**Computed elastic constant C33 and minimum optical phonon frequency, crystals of space group P6_3/mmc**

Given: the elastic constant C33 and minimum optical phonon frequency of 8 crystals of space group P6_3/mmc, as calculated with MACE-MPA-0 in MACE.

| crystal | C33 (GPa) | min. optical phonon at Γ (cm⁻¹) |
|---|---|---|
| MnFeSi | 232 | -150 |
| SrVS3 | 92 | -119 |
| GaInS3 | 147 | -106 |
| MgNb2 | 279 | -39 |
| Zr3C2 | 249 | -36 |
| Li2GeC | 120 | 35 |
| LaC6 | 434 | 45 |
| LaZnPd2 | 105 | 49 |

Of these, LaC6 has the highest elastic constant C33 (434 GPa) and SrVS3 the lowest elastic constant C33 (92 GPa). Sorting by minimum optical phonon frequency does not sort the crystals by elastic constant C33 in any clear way. A negative sign on a phonon frequency in the table marks it as imaginary. Such a frequency tells us the structure is unstable in this form.